Listed below are 14 crystals of three elements together with their Fermi velocity and volume per atom, as calculated in VASP at the PBEsol+SOC level. Bear in mind that the mean atomic mass is a property of the formula alone and not an output of the calculations.

| crystal | mean atomic mass (u) | mean Fermi velocity (×10⁵ m/s) | volume per atom (Å³) |
|---|---|---|---|
| ZrMoN2 (P-3m1) | 53.8 | 3.5 | 10.9 |
| LiGa2Ru (Heusler) | 61.9 | 7.1 | 13.4 |
| Mo2BAs (P-6m2) | 69.4 | 4.3 | 13.3 |
| Mo2AsN (P-6m2) | 70.2 | 4.5 | 12.6 |
| LiY2Ru (Heusler) | 71.5 | 4.5 | 20.2 |
| HfNbC2 (P-6m2) | 73.9 | 3.1 | 12.1 |
| Mo2AsP (P-6m2) | 74.4 | 5.7 | 14.9 |
| TaNbC2 (P-6m2) | 74.5 | 3.4 | 11.4 |
| NbWC2 (P-6m2) | 75.2 | 3.6 | 10.8 |
| HfMoN2 (P-3m1) | 75.6 | 3.8 | 10.7 |
| LiIn2Ru (Heusler) | 84.4 | 6.3 | 16.6 |
| Mo2SbAs (P-6m2) | 97.1 | 4.7 | 17.4 |
| MgAuSn (half-Heusler) | 113.3 | 9.6 | 21.9 |
| LiRuPb2 (Heusler) | 130.6 | 4.5 | 18.7 |

The highest Fermi velocity in the table belongs to MgAuSn, at 9.6 ×10⁵ m/s, and the lowest to HfNbC2, at 3.1 ×10⁵ m/s. The Fermi velocity and the volume per atom tend to rise together: a higher Fermi velocity mostly goes with a larger volume per atom. Compare LiGa2Ru with LiY2Ru. The Fermi velocity is 7.1 ×10⁵ m/s for LiGa2Ru and 4.5 ×10⁵ m/s for LiY2Ru, so LiGa2Ru has the higher Fermi velocity, but its volume per atom is smaller: 13.4 Å³ against 20.2 Å³. If we separate out the 3 crystals that contain niobium, their mean Fermi velocity comes to 3.4 ×10⁵ m/s, compared with 5.3 ×10⁵ m/s for the rest.